## Lattice parameter b and lattice parameter a across crystals of space group Pm that contain carbon

The table below lists the lattice parameter b and lattice parameter a of 7 crystals of space group Pm that contain carbon, calculated with PBE in CP2K. The mean atomic mass in the table is not a result of the calculations but follows directly from the formula.

```
crystal	mean atomic mass (u)	b (Å)	a (Å)
Si8GeC7	23.84	3.1402	5.5690
Si2GeC	35.20	3.4428	6.2417
Ti4Nb2C3N3	37.94	3.0675	5.3323
Zr4Nb2C3N3	52.40	3.2558	5.6552
Zr3HfNb2C3N3	59.67	3.2459	5.6399
Si2Ge3SnPbC	76.50	4.0335	6.6571
Hf4Nb2C3N3	81.49	3.2197	5.5934
```

In the table, Si2Ge3SnPbC has the largest lattice parameter a and Ti4Nb2C3N3 the smallest, with values of 6.6571 Å and 5.3323 Å respectively. If we sort the crystals by lattice parameter b, they stand in exactly the same order as when sorted by lattice parameter a, without a single exception. Along Ti4Nb2C3N3 5.3323 Å, Zr4Nb2C3N3 5.6552 Å, Hf4Nb2C3N3 5.5934 Å, where only one element changes and it descends its group, the lattice parameter a shows no consistent rise or fall.